### Layer spacing, effective electron mass and ionisation energy of sheets that contain tin

Here we give calculated layer spacing, effective electron mass and ionisation energy for 7 sheets that contain tin. All values come from PBE+D3(BJ) runs in GPAW 26.7.0.

\begin{tabular}{lrrrr}
\hline
crystal & form & layer spacing (Å) & electron mass (mₑ) & ionisation energy (eV) \\
\hline
Sn4TeSe4S3 & 2 layers & 6.0396 & 0.32 & 5.827 \\
SnSe2 & 4 layers & 6.0189 & 0.32 & 5.854 \\
PtSnS4 & 4 layers & 5.3087 & 0.49 & 5.881 \\
SnSeS & 5 layers & 5.9257 & 0.36 & 6.071 \\
Hf2TiSnS8 & 2 layers & 5.7581 & 0.36 & 6.318 \\
ZrSn2S6 & 2 layers & 5.8297 & 1.24 & 6.572 \\
SnS2 & 2 layers & 5.8557 & 0.39 & 6.717 \\
\hline
\end{tabular}

As the ionisation energy rises, the effective electron mass mostly rises too, though not in every case. Despite an ionisation energy of 6.318 eV, higher than the 5.881 eV of PtSnS4, Hf2TiSnS8 has an effective electron mass of 0.36 mₑ, which is smaller than the 0.49 mₑ of PtSnS4. In this set, the ionisation energy is highest for SnS2 (6.717 eV) and lowest for Sn4TeSe4S3 (5.827 eV). Averaged over the 3 entries that contain selenium, the ionisation energy is 5.917 eV. For the rest it is 6.372 eV.